For 11 crystals that contain antimony, we calculated the minimum direct gaps with r2SCAN, using VASP 6.6.1. The results are collected in the following table. All calculations start from structures relaxed beforehand with PBE. Unlike the other columns, the mean atomic mass is simply worked out from the formula.

| crystal | mean atomic mass (u) | minimum direct gap (eV) |
|---|---|---|
| AlGa6Sb7 (R3m) | 93 | 0.219 |
| AlGa2InSb4 (P-4m2) | 96 | 0.232 |
| Sb4Te5Se (C2/m) | 120 | 0.263 |
| Al2Ga3Sb5 (R3m) | 87 | 0.436 |
| AlGa3Sb2P2 (Pmm2) | 68 | 0.503 |
| AlGa4SbAs4 (Imm2) | 73 | 0.510 |
| Al4GaSbAs4 (R3m) | 60 | 0.520 |
| Zr2Co2SbAs (R3m) | 83 | 1.218 |
| MgBiSbSe4 (C2/m) | 96 | 1.362 |
| BaSrSb4O12 (P2/m) | 50 | 3.382 |
| SrSb2O6 (P-31m) | 47 | 3.557 |

In most cases, the crystal with the larger minimum direct gap has the lower mean atomic mass. MgBiSbSe4 and AlGa3Sb2P2 go against this tendency. With a minimum direct gap of 1.362 eV, MgBiSbSe4 is above AlGa3Sb2P2 (0.503 eV), while the mean atomic mass of MgBiSbSe4, 96 u, is higher than that of AlGa3Sb2P2, 68 u. The mean minimum direct gap is 0.403 eV for the 6 crystals that contain gallium and 1.956 eV for all others. Of all crystals here, AlGa6Sb7 comes out with the smallest minimum direct gap, 0.219 eV. At the other end is SrSb2O6, with 3.557 eV.